The gap between filled and empty levels and defect formation energy of selected point defects in crystals that contain cadmium, as calculated

Each row of the table corresponds to one of 11 point defects in crystals that contain cadmium and gives its gap between filled and empty levels and defect formation energy. The values were calculated with PBEsol using VASP.

| crystal | crystal structure | defect | gap between filled and empty levels (eV) | defect formation energy (eV) |
|---|---|---|---|---|
| CdHgSeS | R3m | F interstitial, cell of 29 atoms | 0.000 | -1.56 |
| MgCdTe2 | R3m | Mg-on-Cd antisite, cell of 28 atoms | 1.427 | -0.89 |
| ZnCd2HgTe4 | P3m1 | Hg-on-Zn antisite, cell of 32 atoms | 0.144 | 0.40 |
| MgZn2CdO4 | P3m1 | O interstitial, cell of 33 atoms | 0.588 | 1.43 |
| Cd3Hg3Te3Se2S | Cm | Te-on-Hg antisite (site 2 of 2), cell of 36 atoms | 0.000 | 1.67 |
| Zn2BeCd3S6 | P3m1 | S vacancy (site 5 of 6), cell of 35 atoms | 1.341 | 2.07 |
| MgCd4Te4Se | Cm | Kr interstitial, cell of 31 atoms | 0.785 | 2.48 |
| BeCd3Se2S2 | P3m1 | S vacancy (next to 4 Cd), cell of 31 atoms | 0.790 | 2.65 |
| Cr2CdSe4 | spinel | Cr vacancy, cell of 27 atoms | 0.000 | 2.80 |
| ZnGa4CdO8 | F-43m | Zn-on-Ga antisite, cell of 28 atoms | 0.000 | 2.92 |
| Zn2CdTe3 | P3m1 | Te vacancy (next to 4 Zn), cell of 23 atoms | 0.971 | 2.99 |

In this table, the defect formation energy and the gap between filled and empty levels show no clear relation to each other. The 3 crystals that contain mercury have a mean defect formation energy of 0.17 eV, compared with 2.06 eV for the rest.

The defects considered here are neutral, with energies given for atoms exchanged with the pure elements.